We calculated the mean nearest-neighbour distances for 11 crystals of space group Pm that contain carbon with r2SCAN in VASP, and the results are listed below. The mean atomic mass in the table is not a result of the calculations. It follows directly from the chemical formula.

```
crystal       mean nearest-neighbour distance (Å)  mean atomic mass (u)
HfTaC2                                      2.256                  95.9
HfSiC2                                      1.963                  57.6
Hf2TiSnC2O2                                 2.105                  72.4
NbSiC2                                      1.929                  36.3
Ga4In3TlC6                                  2.052                  64.3
Hf2CN                                       2.260                  95.7
Ta2AlCN2                                    2.075                  71.5
Si5Ge2SnC4                                  1.984                  37.7
Ta2NbPC2                                    2.198                  85.0
NbW2CN2                                     2.047                  83.4
Ti4Ta2NbMoC8                                2.185                  52.4
```

Of all the crystals in the table, Hf2CN has the largest mean nearest-neighbour distance, 2.260 Å, and NbSiC2 has the smallest, 1.929 Å. There is a tendency here: a larger mean nearest-neighbour distance usually goes along with a higher mean atomic mass. Ti4Ta2NbMoC8 and NbW2CN2 go against this. With 2.185 Å, Ti4Ta2NbMoC8 has the larger mean nearest-neighbour distance (for NbW2CN2 it is 2.047 Å), but the mean atomic mass of Ti4Ta2NbMoC8, 52.4 u, is lower than that of NbW2CN2, 83.4 u.